### Elastic constant C12, transverse speed of sound and lattice parameter a across crystals of space group P-43m that contain arsenic

The table below lists 18 crystals of space group P-43m that contain arsenic with their elastic constant C12, transverse speed of sound and lattice parameter a, all calculated with PBEsol in VASP 6.6.1.

| crystal | C12 (GPa) | transverse speed of sound (km/s) | a (Å) |
|---|---|---|---|
| B4SbAs3 | 69.8 | 4.52 | 4.8962 |
| Al4AsP3 | 63.2 | 4.03 | 5.5221 |
| Ga4AsN3 | 104.7 | 3.49 | 4.7993 |
| GaAl3As4 | 53.4 | 3.14 | 5.6770 |
| Si3As4 | 44.4 | 3.10 | 5.2918 |
| Al4SbAs3 | 50.1 | 3.06 | 5.8039 |
| Ga4As3P | 51.7 | 3.00 | 5.6056 |
| Al3InAs4 | 52.0 | 2.88 | 5.7774 |
| Ga4As3N | 63.2 | 2.81 | 5.3708 |
| Ga4SbAs3 | 45.2 | 2.67 | 5.7786 |
| Ga3InAs4 | 46.0 | 2.59 | 5.7683 |
| In4AsP3 | 50.4 | 2.48 | 5.9307 |
| Ga4Sb3As | 39.6 | 2.44 | 6.0036 |
| In4AsN3 | 88.2 | 2.36 | 5.2615 |
| GaIn3As4 | 45.8 | 2.27 | 5.9862 |
| In4As3P | 46.4 | 2.25 | 6.0367 |
| In4SbAs3 | 41.2 | 2.07 | 6.2020 |
| In4Sb3As | 36.1 | 1.90 | 6.4152 |

The highest elastic constant C12 in the table belongs to Ga4AsN3 (104.7 GPa). The lowest elastic constant C12 belongs to In4Sb3As (36.1 GPa). Crystals with a larger lattice parameter a mostly have a lower elastic constant C12, although this is a tendency rather than a strict rule. An exception appears with Al3InAs4 and Si3As4. The elastic constant C12 of Al3InAs4 is higher (52.0 GPa, against 44.4 GPa for Si3As4), even though Al3InAs4 has the larger lattice parameter a (5.7774 Å, against 5.2918 Å). The mean elastic constant C12 is 85.4 GPa among the 3 crystals that contain nitrogen and 49.0 GPa among the rest. Si3As4 and In4AsN3 have nearly the same lattice parameter a (5.2918 Å and 5.2615 Å), yet their values of elastic constant C12 differ clearly: 44.4 GPa against 88.2 GPa. For B4SbAs3 69.8 GPa, Al4SbAs3 50.1 GPa, Ga4SbAs3 45.2 GPa, In4SbAs3 41.2 GPa, which differ only in one element from the same group, the elastic constant C12 decreases from each crystal to the next.